### The Young's modulus, volume per atom and bulk modulus of crystals that contain aluminium

Using SevenNet and SevenNet-0, I worked out the Young's modulus, volume per atom and bulk modulus of 14 crystals that contain aluminium. The results are gathered in the table.

```
crystal      structure  Young's modulus (GPa)  volume per atom (Å³)  bulk modulus (GPa)
Al3Ga2As2P3         Cm                  87.47                21.814               78.62
ScAl3O6            R32                 270.91                 9.549              214.08
Al6CoNi3Rh2       Pmm2                  96.09                12.577              160.00
Al4NiAgIr2        Cmmm                  88.08                14.110              156.55
AlAg              R-3m                  47.32                16.958               95.48
MnAlInCu          P4mm                  49.88                15.150               87.29
Al8SbP7             Cm                  86.56                21.672               81.90
Al2AsP           P-4m2                  94.19                22.110               82.69
LaYAl2O6        P4/mmm                 273.24                10.679              193.35
SmMn2AlAs         I4mm                  68.11                17.109               78.42
YAlO3              R32                 192.21                11.699              166.21
Y2AlN3          P6_3mc                  95.46                16.091              126.21
Al3GaSbAs2P         Pm                  72.07                24.096               64.62
Al5Cu3AgAu          Cm                  59.23                15.484              109.56
```

I see a general tendency for the Young's modulus to be higher when the bulk modulus is higher. It is a tendency, not a law. The rule does not hold for AlAg compared with Al3Ga2As2P3. Its bulk modulus is higher (95.48 GPa versus 78.62 GPa), but its Young's modulus is lower (47.32 GPa versus 87.47 GPa). The 3 crystals that contain oxygen have a mean Young's modulus of 245.45 GPa, the others one of 76.77 GPa.